Results for point defects in crystals that contain niobium: change in volume per atom and density of states near the Fermi level

We calculated the change in volume per atom and density of states near the Fermi level of 20 point defects in crystals that contain niobium with PBEsol, using Quantum ESPRESSO. The results are collected in the table.

| crystal | crystal structure | defect | change in volume (%) | DOS within 0.4 eV of the Fermi level (states/eV per atom) |
|---|---|---|---|---|
| TaNbN2 | P-6 | 11.1% W | -0.244 | 0.16 |
| Nb2WCN2 | P3m1 | P-doped, cell of 24 atoms | 3.876 | 0.17 |
| NbSiAs | P4/nmm | Ge-doped, cell of 24 atoms | 0.581 | 0.24 |
| Zr3NbC4 | R-3m | S-doped, cell of 32 atoms | 2.230 | 0.25 |
| Ba2ZrNbO6 | P4/mmm | 8.33% Cl | 4.801 | 0.25 |
| HfTiNbC3 | P3m1 | 8.33% N | -0.396 | 0.26 |
| TaNb4N5 | Amm2 | 10% C | 0.445 | 0.26 |
| TaNb5N6 | P-6m2 | 20% Ti | -1.725 | 0.31 |
| TaNbC2 | P3m1 | Ti-doped, cell of 48 atoms | -0.349 | 0.33 |
| Ti5NbC3N3 | Cm | 16.7% Se | 6.274 | 0.34 |
| Nb3CN2 | P-6m2 | W-doped, cell of 24 atoms | -0.694 | 0.34 |
| HfNbN2 | P-6m2 | Zr-doped, cell of 36 atoms | 0.148 | 0.35 |
| TaNbCN | Pmm2 | 25% P | 6.668 | 0.36 |
| Nb2N | P-31m | 11.1% B | 1.297 | 0.38 |
| Ti4NbC2N3 | R3m | 16.7% O | 0.476 | 0.40 |
| ZrTi3Nb2N6 | P4/mmm | 4.17% C | 0.220 | 0.41 |
| Nb3Mo3N4 | P4mm | 25% C | 1.140 | 0.43 |
| TiNbN2 | I4_1/amd | 25% Ta | 0.018 | 0.45 |
| Nb3Ir | Pm-3n | W-doped, cell of 32 atoms | -0.385 | 0.77 |
| Ta2NbRu9 | Cmmm | 5.56% Pt | 0.322 | 1.02 |

Sorting the crystals by density of states near the Fermi level does not bring the change in volume per atom into any recognisable order. The density of states near the Fermi level ranges from 0.16 states/eV per atom for TaNbN2 with 11.1% W to 1.02 states/eV per atom for Ta2NbRu9 with 5.56% Pt.